# Computed density and lattice parameter a for crystals with the half-Heusler structure

Listed below are 18 crystals with the half-Heusler structure together with their density and lattice parameter a. These values were obtained from LDA calculations in VASP 6.6.1.

| crystal | density (g/cm³) | a (Å) |
|---|---|---|
| NiSiC | 5.3 | 4.97 |
| LiHgN | 9.5 | 5.37 |
| PtSiC | 9.9 | 5.41 |
| NiRuSi | 7.8 | 5.42 |
| NiPdSi | 7.8 | 5.49 |
| NbNiSi | 6.9 | 5.58 |
| GaNiAs | 7.6 | 5.62 |
| IrMoSi | 10.8 | 5.79 |
| LiAlGe | 3.4 | 5.92 |
| CeSO | 5.9 | 5.97 |
| LiMgAs | 3.1 | 6.09 |
| TbNiSb | 9.4 | 6.22 |
| YNiSb | 7.4 | 6.22 |
| LiInGe | 5.3 | 6.23 |
| HfPtSn | 13.3 | 6.27 |
| MgCdGe | 5.5 | 6.31 |
| PbClF | 6.6 | 6.41 |
| LuPtBi | 13.8 | 6.53 |

Within this set of crystals, the density shows no evident dependence on the lattice parameter a. The lattice parameter a is nearly the same for LiInGe and HfPtSn (6.23 Å and 6.27 Å), but their densities differ clearly, at 5.3 g/cm³ and 13.3 g/cm³. Separating the 3 crystals that contain platinum from the rest gives mean densities of 12.3 g/cm³ and 6.8 g/cm³, respectively. At 13.8 g/cm³, the density of LuPtBi is the highest in this set. That of LiMgAs, at 3.1 g/cm³, is the lowest. With LDA, volumes generally come out slightly too small, which makes the densities slightly too high.